# Formation energy and volume per atom of crystals that contain phosphorus

This table gathers calculated formation energy and volume per atom for 10 crystals that contain phosphorus. The calculations were done in GPAW 26.7.0 with PBEsol.

| crystal | structure | formation energy (eV/atom) | volume per atom (Å³) |
|---|---|---|---|
| Bi2Sb2P3I3 | Cm | 0.06 | 30.5 |
| Rb2MoAsP | Immm | 0.05 | 28.3 |
| AlIn2Sb2P | I-4m2 | -0.12 | 29.3 |
| Al2In6SbAsP6 | Cm | -0.26 | 25.2 |
| K2AgP | Cmcm | -0.35 | 27.3 |
| Al2In2AsP3 | Fmm2 | -0.37 | 23.3 |
| Na2Mg2SbP | P4mm | -0.54 | 24.0 |
| CaAgP | P-62m | -0.81 | 19.2 |
| FePO3 | R3m | -1.35 | 12.7 |
| RbPTeH2O3 | Cm | -1.41 | 17.4 |

Bi2Sb2P3I3 has the highest formation energy here, 0.06 eV/atom, while RbPTeH2O3 has the lowest formation energy, -1.41 eV/atom. The formation energy and the volume per atom mostly rise together here. Not every pair fits. Rb2MoAsP has a formation energy of 0.05 eV/atom and AlIn2Sb2P one of -0.12 eV/atom, so the formation energy of Rb2MoAsP is higher, but the volume per atom of Rb2MoAsP is smaller: 28.3 Å³, compared with 29.3 Å³ for AlIn2Sb2P. If we split the table, the 4 crystals that contain antimony come to a mean formation energy of -0.22 eV/atom, compared with -0.71 eV/atom for the others.

Whether all of these crystals can be made is not something these calculations can answer, and some of them have so far only been described on paper.